# Volume per atom, formation energy and net spin moment per atom of crystals that contain cobalt

Calculated data: volume per atom, formation energy and net spin moment per atom of 8 crystals that contain cobalt. Method: PBE. Program: VASP 6.6.1. Mean atomic mass comes from the formula alone, not from the calculations.

| crystal | mean atomic mass (u) | volume per atom (Å³) | formation energy (eV/atom) | net moment per atom (μB) |
|---|---|---|---|---|
| Sr13Al12Co2 (C2/m) | 58.5 | 29.23 | -0.12 | 0.1 |
| Ta2Co3Sb4 (P6_3/mmc) | 114.0 | 20.12 | 0.17 | 0.5 |
| V3Fe2CoSn3 (P-62c) | 75.5 | 15.62 | 0.08 | 0.0 |
| TaCo2 (cubic Laves) | 99.6 | 12.64 | -0.22 | 0.2 |
| TiNbCo4 (F-43m) | 62.8 | 12.40 | -0.24 | 0.2 |
| Zr2BeCo5C2 (P4/mbm) | 51.0 | 10.85 | -0.19 | 0.0 |
| Ca2VCoO6 (P4/mmm) | 28.6 | 10.77 | -2.27 | 0.2 |
| V2CoBC (Pnnm) | 36.7 | 9.18 | -0.41 | 0.0 |

The formation energy follows the volume per atom in most cases. A larger volume per atom tends to mean a higher formation energy. Sr13Al12Co2 goes against this: its volume per atom is larger than that of Ta2Co3Sb4 (29.23 Å³ against 20.12 Å³), yet its formation energy is lower (-0.12 eV/atom against 0.17 eV/atom). The formation energy of Ta2Co3Sb4 is 0.17 eV/atom, the highest here. The formation energy of Ca2VCoO6 is -2.27 eV/atom, the lowest here.